**Table of density, formation energy and volume per atom for crystals of space group P-42_1m that contain oxygen**

With PBEsol in SIESTA, we calculate the density, formation energy and volume per atom of 9 crystals of space group P-42_1m that contain oxygen and list them below. The formula fixes the mean atomic mass, so no calculation enters it.

\begin{tabular}{lrrrr}
\hline
crystal & density (g/cm³) & formation energy (eV/atom) & volume per atom (Å³) & mean atomic mass (u) \\
\hline
TaWO4 & 10.4 & -2.4679 & 11.36 & 71 \\
HfWO4 & 10.0 & -2.7070 & 11.79 & 71 \\
HfTaO4 & 9.7 & -3.1451 & 12.03 & 71 \\
NbWO4 & 8.3 & -2.4391 & 11.41 & 57 \\
HfNbO4 & 7.7 & -3.1020 & 12.08 & 56 \\
HfVO4 & 7.4 & -3.0465 & 11.00 & 49 \\
WO3 & 6.9 & -2.2485 & 13.86 & 58 \\
Sr2CdSi2O7 & 4.3 & -2.8596 & 14.57 & 38 \\
Sr2MgSi2O7 & 3.7 & -3.1678 & 13.72 & 31 \\
\hline
\end{tabular}

- The volume per atom ranges from 11.00 Å³ for HfVO4 to 14.57 Å³ for Sr2CdSi2O7.
- On the whole, the crystals with the larger volume per atom have the lower density.
- The tendency fails for HfWO4 against HfVO4: the volume per atom of HfWO4 is larger (11.79 Å³ versus 11.00 Å³), and still its density is higher (10.0 g/cm³ versus 7.4 g/cm³).
- Although HfWO4 has more volume per atom than HfVO4, its atoms are heavier on average: 71 u compared with 49 u. Density is mean atomic mass over volume per atom, so this mass difference makes HfWO4 the denser crystal.
- For WO3 and Sr2MgSi2O7, the volume per atom is almost equal at 13.86 Å³ and 13.72 Å³, whereas the density comes to 6.9 g/cm³ and 3.7 g/cm³.